## Calculation record: distance to the site's neighbours and maximum gap near the Fermi level of silicon-doped crystals

Calculations with PBEsol in VASP gave the distance to the site's neighbours and maximum gap near the Fermi level of 8 silicon-doped crystals, which the table reports.

```
crystal    crystal structure                                                                 defect  mean distance to neighbours (Å)  max. gap near the Fermi level (eV)
BiSbTe3                    –                                      Si-doped, sheet, cell of 30 atoms                           2.8220                                0.22
GaP                     R-3m  Si-doped, +0.75% biaxial strain in the (0001) plane, cell of 28 atoms                           2.3533                                0.64
Al4SbAs2P               Pmm2                                             Si-doped, cell of 32 atoms                           2.4209                                0.65
AlP                     Imm2      Si-doped, −1% biaxial strain in the (110) plane, cell of 32 atoms                           2.4065                                0.99
Al3Ga2P5                Imm2                                             Si-doped, cell of 30 atoms                           2.2780                                1.34
AlCuCl4                P-42c                                             Si-doped, cell of 24 atoms                           2.2095                                1.38
AlGaInN3                Imm2                                             Si-doped, cell of 30 atoms                           1.7948                                1.53
AlGa2InO6                 R3                                             Si-doped, cell of 40 atoms                           1.8262                                2.44
```

Across the table, the distance to the site's neighbours mostly decreases as the maximum gap near the Fermi level increases. Compared with Si-doped GaP, Si-doped Al4SbAs2P has a larger maximum gap near the Fermi level (0.65 eV against 0.64 eV) but a distance to the site's neighbours that is larger (2.4209 Å against 2.3533 Å). This pair runs against the tendency. Averaged over the 4 crystals that contain gallium, the distance to the site's neighbours is 2.0631 Å. For the remaining crystals it is 2.4647 Å.